Computed density and elastic constant C11 for a set of crystals of space group P3m1 that contain arsenic

All entries in the table below, the density and elastic constant C11 of 14 crystals of space group P3m1 that contain arsenic, are results of calculations with PET-OMAD-S performed in UPET.

| crystal | density (g/cm³) | C11 (GPa) |
|---|---|---|
| PdPtSbAs | 10.9 | 148.81 |
| CaPb2BiAs | 7.8 | 44.54 |
| In2SbAs | 5.6 | 71.32 |
| GaIn2SbAs2 | 5.6 | 80.76 |
| Ga2BSbAs2 | 5.6 | 138.18 |
| GaIn2As3 | 5.5 | 97.12 |
| Ga3SbAs2 | 5.4 | 106.76 |
| Ga3InB2As6 | 5.4 | 121.13 |
| Al2InBiAs2 | 5.4 | 75.76 |
| AlIn4BAs6 | 5.3 | 86.72 |
| In3AsP2 | 5.1 | 106.79 |
| AlGa2BAs4 | 4.8 | 127.93 |
| AlIn2As2P | 4.8 | 106.48 |
| MgSiAs2 | 3.5 | 65.05 |

Knowing the density of a crystal here tells us little about its elastic constant C11, since the two do not appear to be related in any clear way. The density is highest for PdPtSbAs (10.9 g/cm³) and lowest for MgSiAs2 (3.5 g/cm³).